# Crystals of space group P3m1: shear modulus, minimum optical phonon frequency, elastic constant C44 and volume per atom

The following table gives shear modulus, minimum optical phonon frequency, elastic constant C44 and volume per atom for 18 crystals of space group P3m1. The values were obtained from PET-OMat-S calculations performed with UPET.

| crystal | shear modulus (GPa) | min. optical phonon at Γ (cm⁻¹) | C44 (GPa) | volume per atom (Å³) |
|---|---|---|---|---|
| TiTaNb4N6 | 92 | 71.57 | 157.0 | 10.8 |
| HfAl2W3C2 | 100 | 55.35 | 122.2 | 14.1 |
| MgCd5Se4S2 | 16 | 23.75 | 14.3 | 28.1 |
| Ni5Ru3Si2Ge2 | 54 | 65.32 | 53.4 | 12.3 |
| Al4GaIn7N12 | 70 | 76.22 | 59.2 | 13.8 |
| InCuAgPd | 24 | 61.27 | 37.3 | 17.3 |
| TaGeC2 | 74 | 40.05 | 48.4 | 13.3 |
| KNaGe7 | 12 | 39.85 | 13.1 | 22.6 |
| Zn2Be2SeS3 | 39 | 50.43 | 33.3 | 18.1 |
| AlGa2P2N | 50 | 73.26 | 46.9 | 17.6 |
| NiPtSi | 56 | 92.87 | 59.4 | 13.6 |
| InAgAuPd | 18 | 51.47 | 37.7 | 18.7 |
| Cd2HgTe2S | 14 | 22.16 | 12.7 | 33.0 |
| VSnBC | 32 | 66.42 | 3.6 | 13.2 |
| Mg2Cd4SeS5 | 17 | 27.94 | 15.8 | 25.8 |
| NiAgIr2 | 74 | 26.67 | 42.2 | 14.5 |
| MnCdPI | 6 | 30.36 | 1.7 | 24.1 |
| Be2CdHgSe4 | 24 | 28.01 | 23.2 | 23.4 |

The table shows a tendency for shear modulus and elastic constant C44 to increase together: where the shear modulus is higher, the elastic constant C44 is mostly higher. The tendency does not hold for VSnBC and Mg2Cd4SeS5. Although VSnBC has a higher shear modulus (32 GPa, against 17 GPa for Mg2Cd4SeS5), its elastic constant C44 of 3.6 GPa is lower than the 15.8 GPa of Mg2Cd4SeS5. The comparison of NiAgIr2 with Ni5Ru3Si2Ge2 yields a further exception. Of the two, NiAgIr2 has the higher shear modulus, 74 GPa as opposed to 54 GPa. Its elastic constant C44, however, is lower: 42.2 GPa for NiAgIr2 against 53.4 GPa for Ni5Ru3Si2Ge2. Whether all of these crystals can be made is not addressed by calculations of this type, and some of them are purely hypothetical.